The band gap, formation energy and effective hole mass of crystals that contain sodium

For 13 crystals that contain sodium, the band gap, formation energy and effective hole mass were calculated with PBEsol using the unnamed plane-wave code, and the results are collected in the following table.

```json
[
  {"crystal": "Na3LiCu4O4", "structure": "Imm2", "band gap (eV)": 1.4, "formation energy (eV/atom)": -1.003, "hole mass (mₑ)": 3.033},
  {"crystal": "Na3VTe4", "structure": "P-43m", "band gap (eV)": 1.0, "formation energy (eV/atom)": -0.449, "hole mass (mₑ)": 2.263},
  {"crystal": "KNaAlGaTe4", "structure": "I222", "band gap (eV)": 0.8, "formation energy (eV/atom)": -0.656, "hole mass (mₑ)": 0.520},
  {"crystal": "Na4HgSb2", "structure": "R-3m", "band gap (eV)": 0.7, "formation energy (eV/atom)": -0.342, "hole mass (mₑ)": 0.499},
  {"crystal": "Na4Ag5P3", "structure": "P-1", "band gap (eV)": 0.4, "formation energy (eV/atom)": -0.024, "hole mass (mₑ)": 0.603},
  {"crystal": "NaGaSnS4", "structure": "I-4", "band gap (eV)": 2.4, "formation energy (eV/atom)": -0.710, "hole mass (mₑ)": 0.993},
  {"crystal": "Na2GeO2", "structure": "P2_12_12_1", "band gap (eV)": 2.6, "formation energy (eV/atom)": -1.495, "hole mass (mₑ)": 2.044},
  {"crystal": "NaZnP", "structure": "P6_3mc", "band gap (eV)": 0.6, "formation energy (eV/atom)": -0.359, "hole mass (mₑ)": 0.208},
  {"crystal": "KNaGa2Te4", "structure": "I422", "band gap (eV)": 0.3, "formation energy (eV/atom)": -0.612, "hole mass (mₑ)": 0.501},
  {"crystal": "NaInS2", "structure": "Pna2_1", "band gap (eV)": 2.1, "formation energy (eV/atom)": -0.872, "hole mass (mₑ)": 0.733},
  {"crystal": "NaAl3Ag2O6", "structure": "C2/m", "band gap (eV)": 1.3, "formation energy (eV/atom)": -2.091, "hole mass (mₑ)": 1.159},
  {"crystal": "Na2TlAgO2", "structure": "I4mm", "band gap (eV)": 0.7, "formation energy (eV/atom)": -0.812, "hole mass (mₑ)": 0.579},
  {"crystal": "NaAgCl2", "structure": "P4/mmm", "band gap (eV)": 1.2, "formation energy (eV/atom)": -1.140, "hole mass (mₑ)": 0.649}
]
```

Of all the entries, Na4Ag5P3 reaches the highest formation energy and NaAl3Ag2O6 the lowest formation energy, at -0.024 eV/atom and -2.091 eV/atom respectively. On the whole, a higher formation energy goes with a smaller band gap in this table.

For NaGaSnS4 and NaAgCl2 the tendency does not hold. With -0.710 eV/atom, the formation energy of NaGaSnS4 is higher than the -1.140 eV/atom of NaAgCl2, yet its band gap, 2.4 eV, is larger than 1.2 eV. Taken on their own, the 4 crystals that contain oxygen give a mean formation energy of -1.350 eV/atom, against -0.574 eV/atom for the rest.